## The gap between filled and empty levels and defect formation energy of point defects in crystals that contain silicon

This table contains the gap between filled and empty levels and defect formation energy of 11 point defects in crystals that contain silicon. All values were obtained from calculations with PBEsol in VASP.

| crystal | crystal structure | defect | gap between filled and empty levels (eV) | defect formation energy (eV) |
|---|---|---|---|---|
| Si3Ge7 | R3m | Ge interstitial, cell of 31 atoms | 0.0 | 3.0 |
| SiGe3 | R-3m | Ge-on-Si antisite, cell of 32 atoms | 0.2 | -0.1 |
| SiGe4 | C2/m | Ge vacancy (site 1 of 4), cell of 29 atoms | 0.0 | 2.9 |
| Si2Ge | C2/m | Ge-on-Si antisite (next to 2 Ge and 2 Si), −3% biaxial strain in the (001) plane, cell of 36 atoms | 0.1 | 0.1 |
| SiGe | P-3m1 | Ge vacancy (next to 4 Ge), −1.2% biaxial strain in the (0001) plane, cell of 31 atoms | 0.0 | 2.1 |
| SiGe5N8 | Pm | N vacancy (site 7 of 8), cell of 27 atoms | 0.0 | 2.7 |
| ZnSiO3 | Imm2 | Si vacancy (site 2 of 2), cell of 29 atoms | 0.0 | 12.6 |
| SiGe5 | I-4m2 | Si vacancy, cell of 29 atoms | 0.0 | 2.6 |
| RuSi | P2_13 | F interstitial, cell of 33 atoms | 0.0 | 2.0 |
| Si11Ge3 | R3m | Ge vacancy (next to 3 Ge and 1 Si), cell of 41 atoms | 0.0 | 2.2 |
| Si5Ge7 | Cm | Si vacancy (site 4 of 5), cell of 35 atoms | 0.0 | 2.6 |

In most cases, a larger gap between filled and empty levels is accompanied by a lower defect formation energy. The defects considered are neutral. Their energies are given for atoms exchanged with the pure elements.